**Computed elastic constant C44, elastic constant C33, maximum zone-centre phonon frequency without LO shift and minimum direct gap in crystals of four elements**

For 6 crystals of four elements I calculated the elastic constant C44, elastic constant C33, maximum zone-centre phonon frequency without LO shift and minimum direct gap with r2SCAN+rVV10, using VASP, and the following table sets out the results.

```
crystal    structure  C44 (GPa)  C33 (GPa)  max. phonon at Γ, no LO shift (cm⁻¹)  minimum direct gap (eV)
ZrHfSeS3        P3m1         10      37.45                                 335.9                    1.565
InBSbP           R3m         39     193.74                                 684.8                    0.827
MgCdHgS3        P3m1         14      95.64                                 358.6                    1.100
AlGa2SbP2       P3m1         38     159.19                                 431.2                    0.158
MgCdHgSe3       P3m1         12      80.40                                 286.7                    0.633
MgCdHgTe3       P3m1         12      65.27                                 257.5                    0.675
```

Broadly, I see elastic constant C33 and elastic constant C44 rising and falling together here, in the sense that a higher elastic constant C33 tends to come with a higher elastic constant C44. The 3 crystals that contain cadmium have a mean elastic constant C44 of 13 GPa, the others one of 29 GPa.